**Calculated elastic constant C44, mean nearest-neighbour distance, elastic constant C33 and elastic constant C11 of crystals of three elements**

The calculations used PBEsol in the unnamed plane-wave code and cover 7 crystals of three elements. For each, the table gives the elastic constant C44, mean nearest-neighbour distance, elastic constant C33 and elastic constant C11.

| crystal | structure | C44 (GPa) | mean nearest-neighbour distance (Å) | C33 (GPa) | C11 (GPa) |
|---|---|---|---|---|---|
| TiSi5C6 | P3m1 | 26.62 | 1.898 | 481.97 | 442 |
| Mo3SiC2 | P6_3/mmc | 166.01 | 2.201 | 397.80 | 400 |
| Ce3ZrO8 | P4/mmm | 55.16 | 2.289 | 395.78 | 317 |
| ScIrSi3 | I4mm | 41.29 | 2.434 | 258.80 | 178 |
| InCuAg2 | I4/mmm | 45.38 | 2.834 | 130.72 | 119 |
| Al2BiP | P3m1 | 24.53 | 2.482 | 118.12 | 92 |
| K5Ba2Sb3 | I4/mmm | 8.74 | 3.576 | 22.89 | 28 |

On the whole, the mean nearest-neighbour distance and the elastic constant C33 move in opposite directions, with a larger mean nearest-neighbour distance mostly matching a lower elastic constant C33. The tendency does not hold for InCuAg2 and Al2BiP. Although InCuAg2 has a larger mean nearest-neighbour distance, 2.834 Å compared with 2.482 Å, its elastic constant C33 of 130.72 GPa is higher than the 118.12 GPa of Al2BiP. The largest mean nearest-neighbour distance in the table belongs to K5Ba2Sb3, at 3.576 Å, and the smallest mean nearest-neighbour distance to TiSi5C6, at 1.898 Å.